Point defects in crystals that contain aluminium compared by density of states near the Fermi level, maximum shift of a host atom and outward shift of the neighbours

For 7 point defects in crystals that contain aluminium, the density of states near the Fermi level, maximum shift of a host atom and outward shift of the neighbours given here were calculated with PBEsol, using GPAW.

| crystal | crystal structure | defect | DOS within 0.4 eV of the Fermi level (states/eV per atom) | max. shift of a host atom (Å) | mean outward shift of neighbours (Å) |
|---|---|---|---|---|---|
| Al2CS | R-3m | S-on-Al antisite, cell of 28 atoms | 0.1 | 0.16 | -0.160 |
| Sr2Al2GaGe | Pmm2 | Ge vacancy, cell of 23 atoms | 0.5 | 0.15 | -0.118 |
| Al2Cu | I4/mcm | Al vacancy, cell of 23 atoms | 0.4 | 0.15 | -0.026 |
| Al5Ga | C2/m | Al-on-Ga antisite, cell of 36 atoms | 0.4 | 0.02 | -0.010 |
| Ti4AlGaC2 | P-6m2 | Ti-on-Al antisite, cell of 32 atoms | 0.5 | 0.03 | 0.004 |
| Al2Ga | C2/m | Ga-on-Al antisite (next to 6 Al and 6 Ga), cell of 36 atoms | 0.4 | 0.02 | 0.012 |
| NbAl3 | I4/mmm | Al-on-Nb antisite, cell of 36 atoms | 0.3 | 0.03 | 0.013 |

Taken as a whole, the data suggest that a larger outward shift of the neighbours is usually accompanied by a smaller maximum shift of a host atom. One departure from this pattern concerns the Al-on-Nb antisite in NbAl3 and the Al-on-Ga antisite in Al5Ga. The outward shift of the neighbours of the Al-on-Nb antisite in NbAl3 is larger (0.013 Å against -0.010 Å), while its maximum shift of a host atom is larger (0.03 Å against 0.02 Å).